Minimum direct gap, formation energy and mean nearest-neighbour distance of crystals that contain palladium

The table lists minimum direct gap, formation energy and mean nearest-neighbour distance for 13 crystals that contain palladium, calculated with PBE in CP2K. The mean atomic mass is not a result of the calculations, but follows directly from the chemical formula.

| crystal | minimum direct gap (eV) | formation energy (eV/atom) | mean nearest-neighbour distance (Å) | mean atomic mass (u) |
|---|---|---|---|---|
| La2PdO4 (Cmce) | 0.425 | -2.417 | 2.254 | 64.0 |
| ZrTiPd2Sn2 (P-4m2) | 0.513 | -0.610 | 2.736 | 98.2 |
| Cs2PdI6 (I4/mmm) | 0.547 | -0.975 | 3.067 | 126.0 |
| PdP2 (C2/c) | 0.646 | -0.443 | 2.274 | 56.1 |
| Rb2PdC2 (P-3m1) | 1.445 | -0.002 | 2.195 | 60.3 |
| K4PdPtF12 (R-3m) | 1.623 | -2.133 | 2.190 | 38.1 |
| Rb4PdPtF12 (R-3m) | 1.644 | -2.147 | 2.220 | 48.4 |
| Li4PdPtF12 (R-3m) | 1.645 | -1.914 | 1.975 | 31.0 |
| Cs4PdPtF12 (R-3m) | 1.658 | -2.165 | 2.260 | 59.0 |
| Ca4PdO6 (R-3c) | 1.739 | -2.250 | 2.189 | 33.0 |
| Mg4PdO6 (R-3c) | 1.919 | -1.723 | 2.044 | 27.2 |
| Li2PdH4 (I4/mmm) | 1.976 | -0.294 | 1.819 | 17.8 |
| K2PdH4 (I4/mmm) | 2.538 | -0.293 | 2.011 | 26.9 |

As a rule, though not without exceptions, the minimum direct gap is smaller for crystals whose mean atomic mass is higher. The comparison of Cs4PdPtF12 with K4PdPtF12 runs against the tendency: the mean atomic mass of Cs4PdPtF12 is higher (59.0 u against 38.1 u), whereas its minimum direct gap is larger (1.658 eV against 1.623 eV). In the series K4PdPtF12 1.623 eV, Rb4PdPtF12 1.644 eV, Cs4PdPtF12 1.658 eV, only one element changes, moving down a group of the periodic table, and the minimum direct gap rises at each step.